# Crystals that contain vanadium: elastic constant C13, mean nearest-neighbour distance and elastic constant C33

The table below lists the elastic constant C13, mean nearest-neighbour distance and elastic constant C33 of 9 crystals that contain vanadium, all calculated with MACE-MPA-0 in MACE.

| crystal | structure | C13 (GPa) | mean nearest-neighbour distance (Å) | C33 (GPa) |
|---|---|---|---|---|
| Hf2VN3 | P-3m1 | 192.1 | 2.1830 | 412.28 |
| NbV2O6 | P-3m1 | 183.3 | 2.0546 | 279.80 |
| V13Ni3 | P4/mmm | 165.8 | 2.5546 | 261.46 |
| HfVCN | P4/mmm | 101.9 | 2.1767 | 550.84 |
| V2MnCoBi2 | R3m | 101.2 | 2.4724 | 127.68 |
| TiVB2 | P4/mmm | 78.8 | 2.1978 | 539.69 |
| Hf2VCo | P4/mmm | 75.9 | 2.7745 | 221.64 |
| VWGe4 | P4/mmm | 62.3 | 2.6756 | 277.21 |
| Li2VSe2 | P-4m2 | 19.0 | 2.5480 | 44.95 |

The mean nearest-neighbour distance ranges from 2.0546 Å for NbV2O6 up to 2.7745 Å for Hf2VCo. In most of the table, the mean nearest-neighbour distance falls as the elastic constant C13 rises, so that a higher elastic constant C13 tends to come with a smaller mean nearest-neighbour distance. One exception: V13Ni3 has a higher elastic constant C13 than TiVB2 (165.8 GPa against 78.8 GPa), while its mean nearest-neighbour distance is larger (2.5546 Å against 2.1978 Å).